## Crystals of three elements compared by effective hole mass, effective electron mass and band gap

We calculated the effective hole mass, effective electron mass and band gap of 17 crystals of three elements with PW91, running the calculations in GPAW. The table gathers the results. The structures used here were relaxed beforehand with PBEsol, another method. The mean atomic mass was not calculated in the usual sense. You can get it from the formula alone.

```json
[
  {"crystal": "LaTaO4", "structure": "P-4m2", "hole mass (mₑ)": 4.69, "mean atomic mass (u)": 64.0, "electron mass (mₑ)": 0.842, "band gap (eV)": 2.027},
  {"crystal": "Li2CuCl3", "structure": "P-3m1", "hole mass (mₑ)": 2.82, "mean atomic mass (u)": 30.6, "electron mass (mₑ)": 0.424, "band gap (eV)": 2.116},
  {"crystal": "Li4TeO5", "structure": "P-1", "hole mass (mₑ)": 2.36, "mean atomic mass (u)": 23.5, "electron mass (mₑ)": 0.675, "band gap (eV)": 2.902},
  {"crystal": "CsMgCl3", "structure": "R-3m", "hole mass (mₑ)": 1.66, "mean atomic mass (u)": 52.7, "electron mass (mₑ)": 0.420, "band gap (eV)": 5.144},
  {"crystal": "GaInO3", "structure": "R3c", "hole mass (mₑ)": 1.53, "mean atomic mass (u)": 46.5, "electron mass (mₑ)": 0.187, "band gap (eV)": 1.811},
  {"crystal": "MgSnO2", "structure": "P2_1/m", "hole mass (mₑ)": 1.19, "mean atomic mass (u)": 43.8, "electron mass (mₑ)": 0.650, "band gap (eV)": 1.781},
  {"crystal": "Hf2SnO6", "structure": "P-3m1", "hole mass (mₑ)": 1.00, "mean atomic mass (u)": 63.5, "electron mass (mₑ)": 0.623, "band gap (eV)": 2.686},
  {"crystal": "MgSn3O4", "structure": "Pm", "hole mass (mₑ)": 0.93, "mean atomic mass (u)": 55.6, "electron mass (mₑ)": 0.930, "band gap (eV)": 0.964},
  {"crystal": "Al5GaN6", "structure": "P31m", "hole mass (mₑ)": 0.65, "mean atomic mass (u)": 24.1, "electron mass (mₑ)": 0.294, "band gap (eV)": 3.835},
  {"crystal": "LiYTe2", "structure": "R-3m", "hole mass (mₑ)": 0.37, "mean atomic mass (u)": 87.8, "electron mass (mₑ)": 0.372, "band gap (eV)": 0.823},
  {"crystal": "MgZnSe2", "structure": "P3m1", "hole mass (mₑ)": 0.34, "mean atomic mass (u)": 61.9, "electron mass (mₑ)": 0.132, "band gap (eV)": 1.645},
  {"crystal": "Y5GaN6", "structure": "P-6m2", "hole mass (mₑ)": 0.32, "mean atomic mass (u)": 49.9, "electron mass (mₑ)": 0.361, "band gap (eV)": 1.010},
  {"crystal": "Cd4SeS3", "structure": "P-43m", "hole mass (mₑ)": 0.25, "mean atomic mass (u)": 78.1, "electron mass (mₑ)": 0.102, "band gap (eV)": 0.923},
  {"crystal": "ZnCd2Te3", "structure": "Imm2", "hole mass (mₑ)": 0.17, "mean atomic mass (u)": 112.2, "electron mass (mₑ)": 0.069, "band gap (eV)": 0.828},
  {"crystal": "Ga3AsP2", "structure": "P3m1", "hole mass (mₑ)": 0.17, "mean atomic mass (u)": 57.7, "electron mass (mₑ)": 0.092, "band gap (eV)": 1.264},
  {"crystal": "Ca3PbTe4", "structure": "Pm-3m", "hole mass (mₑ)": 0.14, "mean atomic mass (u)": 104.7, "electron mass (mₑ)": 0.133, "band gap (eV)": 1.278},
  {"crystal": "CaPb3Te4", "structure": "Pm-3m", "hole mass (mₑ)": 0.11, "mean atomic mass (u)": 146.5, "electron mass (mₑ)": 0.135, "band gap (eV)": 0.861}
]
```

Scanning the effective hole mass column, you will find the largest value for LaTaO4, at 4.69 mₑ, and the smallest for CaPb3Te4, at 0.11 mₑ. There is a tendency here, though not a strict law. A larger effective electron mass generally goes with a larger effective hole mass. Not every pair follows this rule. MgSn3O4 has a larger effective electron mass than Li2CuCl3 (0.930 mₑ against 0.424 mₑ), yet its effective hole mass is smaller: 0.93 mₑ against 2.82 mₑ. The same kind of deviation appears for LiYTe2 and GaInO3. Although LiYTe2 has the larger effective electron mass of the two (0.372 mₑ versus 0.187 mₑ), its effective hole mass is smaller: 0.37 mₑ for LiYTe2 and 1.53 mₑ for GaInO3. Splitting the table helps here. Crystals that contain oxygen, 6 in all, average 1.95 mₑ in effective hole mass, and the rest average 0.64 mₑ. As a rule, band gaps from PW91 come out smaller than the measured ones.